Table of Young's modulus and elastic constant C11 across crystals of two elements

The following table gives calculated Young's modulus and elastic constant C11 for 9 crystals of two elements. The calculations used r2SCAN and were carried out in the unnamed code.

```
crystal	Young's modulus (GPa)	C11 (GPa)
TaN (rock salt)	314.6	758.32
CeO2 (fluorite)	206.5	363.93
ZnO (wurtzite)	115.2	209.87
CoGe2 (fluorite)	109.0	187.09
PtSb (NiAs type)	93.5	181.17
PbSe (rock salt)	74.4	128.05
AuSn (NiAs type)	62.7	108.30
CdO (wurtzite)	43.9	142.22
InBi (zinc blende)	43.0	50.55
```

Sorting by elastic constant C11 and by Young's modulus gives broadly similar orders, since crystals with a higher elastic constant C11 tend to have a higher Young's modulus. A counterexample: CdO (elastic constant C11 142.22 GPa, Young's modulus 43.9 GPa) and PbSe (elastic constant C11 128.05 GPa, Young's modulus 74.4 GPa). The elastic constant C11 of CdO is higher, yet its Young's modulus is lower. The highest elastic constant C11 in the table belongs to TaN, and the lowest elastic constant C11 belongs to InBi.